Using GPAW 26.7.0 with PBEsol, the density, volume per atom and band gap were calculated for 11 crystals of space group C2. The table shows the results. One column is not a calculated result: the mean atomic mass, which is fixed by the formula.

```
crystal       density (g/cm³)  volume per atom (Å³)  band gap (eV)  mean atomic mass (u)
Si2GeS6                   2.8                21.534           1.71                 35.68
LuScTi2O7                 4.8                13.522           3.67                 38.88
YHf2InO7                  6.6                15.468           3.42                 61.15
TiTaSi3Ge                 7.4                14.492           0.00                 64.28
TaVP2                     8.5                14.367           0.00                 73.46
ZrTaSi2Ge2                8.2                15.908           0.00                 78.93
AlInCdTe2S2               4.8                28.371           1.11                 81.93
Zn2Sn2SbAs3               5.6                26.389           0.00                 89.34
Ga2In4Sb3As3              5.6                29.123           0.00                 99.06
RhRu                     12.6                13.452           0.00                101.99
Ta4AsP3                  11.6                15.891           0.00                111.46
```

Looking at the density column, the highest value belongs to RhRu (12.6 g/cm³) and the lowest to Si2GeS6 (2.8 g/cm³). On the whole, the density is lower where the band gap is larger.

Against this tendency, YHf2InO7 has a larger band gap than AlInCdTe2S2 (3.42 eV against 1.11 eV) and still a higher density (6.6 g/cm³ against 4.8 g/cm³). A mean density of 8.9 g/cm³ is found for the 4 crystals that contain tantalum, and one of 6.1 g/cm³ for the others.